## Minimum optical phonon frequency and formation energy of crystals that contain oxygen

The minimum optical phonon frequency and formation energy of 14 crystals that contain oxygen fill the table below. None of these numbers is measured. SevenNet 0.13.0 computes them all with SevenNet-0.

| crystal | min. optical phonon at Γ (cm⁻¹) | formation energy (eV/atom) |
|---|---|---|
| TaSn2SbO6 (I4/m) | −199.69 | −1.630 |
| LaGdP2O8 (I-4m2) | 111.09 | −3.046 |
| GePbB2O6 (R-3) | 83.90 | −1.998 |
| ScTaO4 (P2_1/c) | 70.14 | −3.229 |
| BaHfAl2O6 (I-42m) | −214.04 | −2.937 |
| Li2ScInO4 (I-4m2) | 135.06 | −2.375 |
| AlInO3 (Cc) | 92.48 | −2.233 |
| ScGa2InO6 (P3m1) | 70.80 | −2.133 |
| RuSnPb2O6 (I4/m) | −109.25 | −1.174 |
| BaLaInO4 (I4mm) | −106.73 | −2.509 |
| Zr3HfO8 (R-3m) | 77.53 | −3.359 |
| Sc2ZrPbO6 (P4/mmm) | −280.69 | −2.539 |
| La3Si2N3O4 (I-4m2) | 90.96 | −2.235 |
| ZnSnO2 (P3m1) | 52.26 | −1.187 |

- Between Zr3HfO8, at −3.359 eV/atom, and RuSnPb2O6, at −1.174 eV/atom, lie the formation energies of all the other crystals.
- Knowing the formation energy of a crystal here tells us little about its minimum optical phonon frequency.
- On average, the formation energy comes to −1.330 eV/atom for the 3 crystals that contain tin and to −2.599 eV/atom for the rest.
- Similar formation energies do not guarantee similar minimum optical phonon frequencies. BaLaInO4 has −2.509 eV/atom and −106.73 cm⁻¹, while Sc2ZrPbO6 has −2.539 eV/atom and −280.69 cm⁻¹.

The phonon table follows a common convention: it writes imaginary frequencies as negative values. Any such value signals that the structure is not stable as it stands.